Here we collect calculated values of the mean nearest-neighbour distance and surface energy for 9 films that contain antimony. Every value comes from r2SCAN calculations run in VASP.

| crystal | crystal structure | film | mean nearest-neighbour distance (Å) | surface energy (J/m²) |
|---|---|---|---|---|
| TiCoSb(110) | half-Heusler | 8.3 Å | 2.40 | 1.90 |
| CaCuSb(11-20) | P6_3/mmc | 8.8 Å | 2.69 | 0.92 |
| Al5SbAs3P(010) | Cm | 8.1 Å | 2.42 | 0.80 |
| In3SbP2(010) | Imm2 | 6.4 Å | 2.59 | 0.72 |
| AlIn2Sb3(100) | I-4m2 | 9.1 Å | 2.75 | 0.50 |
| InAlSb2(11-20) | P3m1 | 4.5 Å | 2.67 | 0.42 |
| In5Sb3P2(100) | Imm2 | 4.4 Å | 2.59 | 0.41 |
| InSb(11-20) | wurtzite | 7.0 Å | 2.83 | 0.41 |
| CdSb2(100) | Pna2_1 | 5.7 Å | 2.80 | 0.26 |

The mean nearest-neighbour distance and the surface energy tend to move in opposite directions: a larger mean nearest-neighbour distance mostly goes with a lower surface energy. Compare CaCuSb(11-20) with In5Sb3P2(100). The mean nearest-neighbour distance is 2.69 Å for CaCuSb(11-20) and 2.59 Å for In5Sb3P2(100), so CaCuSb(11-20) has the larger mean nearest-neighbour distance, but its surface energy is higher: 0.92 J/m² against 0.41 J/m². For the mean nearest-neighbour distance, the extremes are InSb(11-20) (2.83 Å) and TiCoSb(110) (2.40 Å), the former being the largest and the latter the smallest.